This entry records calculated distance to the site's neighbours and change in volume per atom for 11 point defects in crystals that contain nitrogen. All values were obtained with PET-OMAD-S as implemented in UPET.

<table>
<tr><th>crystal</th><th>crystal structure</th><th>defect</th><th>mean distance to neighbours (Å)</th><th>change in volume (%)</th></tr>
<tr><td>W4MoN5</td><td>Amm2</td><td>12.5% Zr</td><td>2.2311</td><td>1.66</td></tr>
<tr><td>ZrHfTaN3</td><td>P3m1</td><td>16.7% O</td><td>2.3229</td><td>0.31</td></tr>
<tr><td>GaN</td><td>zinc blende</td><td>Ge-doped, cell of 32 atoms</td><td>1.8892</td><td>−0.08</td></tr>
<tr><td>ZrTi2N3</td><td>P-3m1</td><td>Mo-doped, cell of 24 atoms</td><td>2.2197</td><td>−1.68</td></tr>
<tr><td>TaNbN</td><td>P3m1</td><td>C-doped, cell of 27 atoms</td><td>2.1636</td><td>0.40</td></tr>
<tr><td>TiMo3N4</td><td>P-6m2</td><td>25% S</td><td>2.4082</td><td>10.24</td></tr>
<tr><td>AlGa2As2N</td><td>Imm2</td><td>Bi-doped, cell of 30 atoms</td><td>2.5998</td><td>2.25</td></tr>
<tr><td>Al3Ga3PN5</td><td>P1</td><td>20% S</td><td>2.3458</td><td>10.90</td></tr>
<tr><td>NbN</td><td>NiAs type</td><td>25% Ta</td><td>2.1868</td><td>−0.05</td></tr>
<tr><td>La3InN</td><td>Pm-3m</td><td>25% C</td><td>2.5703</td><td>1.41</td></tr>
<tr><td>Hf3TiN4</td><td>I4/mmm</td><td>C-doped, cell of 32 atoms</td><td>2.1877</td><td>0.55</td></tr>
</table>

In most cases, a crystal with a larger distance to the site's neighbours also has a larger change in volume per atom. The tendency does not hold for Mo-doped ZrTi2N3 and C-doped TaNbN. Although the distance to the site's neighbours of Mo-doped ZrTi2N3 is larger (2.2197 Å, compared with 2.1636 Å), its change in volume per atom of −1.68 % is smaller than the 0.40 % of C-doped TaNbN. ZrHfTaN3 with 16.7% O and Al3Ga3PN5 with 20% S have nearly the same distance to the site's neighbours (2.3229 Å and 2.3458 Å) but clearly different values of the change in volume per atom (0.31 % and 10.90 %). The largest change in volume per atom in the table belongs to Al3Ga3PN5 with 20% S, at 10.90 %. The smallest belongs to Mo-doped ZrTi2N3, at −1.68 %.